Crystals of space group P3m1 with their calculated mean nearest-neighbour distance and density

Below are 18 crystals of space group P3m1 with their mean nearest-neighbour distance and density. The values come from PBE+D3(BJ) calculations run in GPAW 26.7.0. The mean atomic mass is given for reference. It is derived from the formula, not computed.

```
crystal       mean nearest-neighbour distance (Å)  density (g/cm³)  mean atomic mass (u)
ReWTeSe3                                   2.5575            9.972                   122
Pt2Se3S                                    2.4902            9.579                   110
Ta3Bi3Te4Se2                               2.9188            9.330                   153
Hf3Ta2Te2Se8                               2.6644            8.360                   119
Nb2W2Se5S3                                 2.4999            7.399                    87
VReSe2S2                                   2.4205            7.291                    77
Zr2Hf3Te4Se6                               2.7406            7.275                   113
Nb3VTe4Se4                                 2.6594            7.182                    96
ZnSnN2                                     2.0440            6.459                    53
SnSbBr                                     2.9643            5.684                   107
Y5AsTe3Se3                                 2.8740            5.616                    95
GaIn2Sb2As                                 2.6558            5.594                   103
Ga8TeSe7                                   2.4795            5.084                    77
Li4Ga4Se7S                                 2.4644            4.675                    56
AlGa3Se4                                   2.4683            4.625                    69
CdSiS3                                     2.4158            4.126                    47
Al2AsP                                     2.3897            3.083                    40
AlBP2                                      2.1183            2.946                    25
```

The mean nearest-neighbour distance mostly follows the mean atomic mass. A higher mean atomic mass usually comes with a larger mean nearest-neighbour distance. Not every crystal fits. ReWTeSe3 has the higher mean atomic mass (122 u, against 95 u for Y5AsTe3Se3) but the smaller mean nearest-neighbour distance (2.5575 Å, against 2.8740 Å). Pt2Se3S and Nb3VTe4Se4 also go against the tendency. Pt2Se3S has the higher mean atomic mass (110 u against 96 u), yet its mean nearest-neighbour distance is smaller than that of Nb3VTe4Se4: 2.4902 Å against 2.6594 Å. The mean nearest-neighbour distance is largest for SnSbBr, at 2.9643 Å, and smallest for ZnSnN2, at 2.0440 Å.